## Computed ionisation energy, band gap and surface energy in films with (110) faces

The table below lists the ionisation energy, band gap and surface energy of 9 films with (110) faces. I calculated all values with r2SCAN in GPAW 26.7.0.

\begin{tabular}{lrrrrr}
\hline
crystal & crystal structure & film & ionisation energy (eV) & band gap (eV) & surface energy (J/m²) \\
\hline
HfSi2C3(110) & Cmc2\_1 & 14.9 Å & 3.79 & 0.7 & 2.245 \\
MgTe(110) & rock salt & 12.5 Å & 4.98 & 1.1 & 0.527 \\
AlSb(110) & zinc blende & 6.5 Å & 5.17 & 0.3 & 0.689 \\
AlAs(110) & zinc blende & 8.1 Å & 5.66 & 1.5 & 0.848 \\
AlN(110) & zinc blende & 13.9 Å & 5.78 & 3.3 & 2.522 \\
AlP(110) & zinc blende & 13.5 Å & 5.96 & 1.4 & 1.037 \\
HfO2(110) & I4\_1/amd & 7.0 Å & 6.16 & 4.0 & 2.028 \\
Cd3SeS2(110) & Cmc2\_1 & 12.6 Å & 6.25 & 1.9 & 0.382 \\
SiO2(110) & C222\_1 & 8.8 Å & 7.32 & 3.5 & 1.659 \\
\hline
\end{tabular}

The ionisation energy ranges from 3.79 eV for HfSi2C3(110) up to 7.32 eV for SiO2(110). I see a tendency for ionisation energy and band gap to go up together, with some exceptions. Among the exceptions I count AlSb(110) and HfSi2C3(110). Here the crystal with the higher ionisation energy, AlSb(110) (5.17 eV against 3.79 eV), has the smaller band gap (0.3 eV against 0.7 eV). Compare HfO2(110) and Cd3SeS2(110): almost equal in ionisation energy, at 6.16 eV and 6.25 eV, yet far apart in band gap, at 4.0 eV and 1.9 eV.